**Table of volumes per atom for crystals that contain gold**

For 11 crystals that contain gold, the table reports the volumes per atom as calculated with optB88-vdW in SIESTA 5.4.2. The mean atomic mass listed here derives from the formula and needs no calculation.

```
crystal	mean atomic mass (u)	volume per atom (Å³)
AuTe2I (Pmma)	145	31.34
RbKAu2 (Heusler)	130	30.64
Ag3Au7Sn2Bi3 (P3m1)	171	23.72
In5Ag4Au3 (Cm)	133	21.09
Zr3Au4Pb2 (P-62m)	164	21.01
Zr3Cu2Au2Pb2 (Amm2)	134	19.96
MnAu2 (I4/mmm)	150	17.01
ZnAg2Au (Pmm2)	120	16.77
Ni3Au3Sn2 (Pmm2)	126	16.53
AuBiH4 (Cmmm)	68	13.31
AuO2F6 (P-1)	38	12.54
```

Of all entries, AuTe2I has the largest volume per atom (31.34 Å³) and AuO2F6 the smallest volume per atom (12.54 Å³). As a rule, the volume per atom is larger where the mean atomic mass is higher, with some exceptions. One exception involves MnAu2 and RbKAu2. The mean atomic mass of MnAu2 (150 u) exceeds that of RbKAu2 (130 u), while its volume per atom (17.01 Å³) is smaller than that of RbKAu2 (30.64 Å³). Likewise, Ag3Au7Sn2Bi3 has a higher mean atomic mass than AuTe2I (171 u against 145 u) and still a smaller volume per atom (23.72 Å³ against 31.34 Å³).